### Calculated electron affinity, ionisation energy and band gap for films that contain germanium

The following table gathers the electron affinity, ionisation energy and band gap of 12 films that contain germanium. All values come from calculations with PBEsol, carried out in VASP 6.6.1. All crystal structures had first been relaxed with PBE, and the calculations were then carried out on those structures.

| crystal | crystal structure | film | electron affinity (eV) | ionisation energy (eV) | band gap (eV) |
|---|---|---|---|---|---|
| ZrGeO4(100) | Cmmm | 13.2 Å | 6.704 | 7.726 | 1.022 |
| GeSnO4(010) | Cmmm | 6.6 Å | 6.515 | 7.734 | 1.219 |
| GeO2(0001) | P3_221 | 5.8 Å | 6.348 | 8.174 | 1.826 |
| Si5Ge2C(100) | I-4 | 5.3 Å | 4.291 | 4.899 | 0.607 |
| SiGeO4(010) | P2_12_12 | 4.7 Å | 4.278 | 7.774 | 3.496 |
| Ge2TeS(010) | Cm | 4.0 Å | 4.017 | 5.021 | 1.004 |
| SiGe3Sn2(010) | Cm | 8.5 Å, H-capped | 3.683 | 4.593 | 0.910 |
| SiGe(010) | Imm2 | 17.8 Å, H-capped | 3.659 | 4.420 | 0.762 |
| GeSn(110) | zinc blende | 4.4 Å, H-capped | 3.530 | 4.923 | 1.393 |
| Mg6SiGeSn(100) | Imm2 | 4.6 Å | 3.399 | 3.861 | 0.462 |
| Si3Ge2Sn(100) | Imm2 | 4.1 Å, H-capped | 3.365 | 4.827 | 1.463 |
| Si2GeSn(11-20) | R3m | 4.1 Å, H-capped | 3.146 | 5.030 | 1.884 |

We can see a general tendency here: where the ionisation energy is higher, the band gap is mostly larger as well. ZrGeO4(100) is one case that doesn't fit. Its ionisation energy of 7.726 eV is higher than the 4.827 eV of Si3Ge2Sn(100). Its band gap of 1.022 eV is smaller than the 1.463 eV of Si3Ge2Sn(100). Another case of this kind is GeSnO4(010) set beside Si2GeSn(11-20): the ionisation energy of GeSnO4(010) is higher (7.734 eV versus 5.030 eV), whereas its band gap is smaller, 1.219 eV against 1.884 eV for Si2GeSn(11-20). Of the crystals in the table, SiGeO4(010) has the largest band gap, 3.496 eV, and Mg6SiGeSn(100) the smallest, 0.462 eV.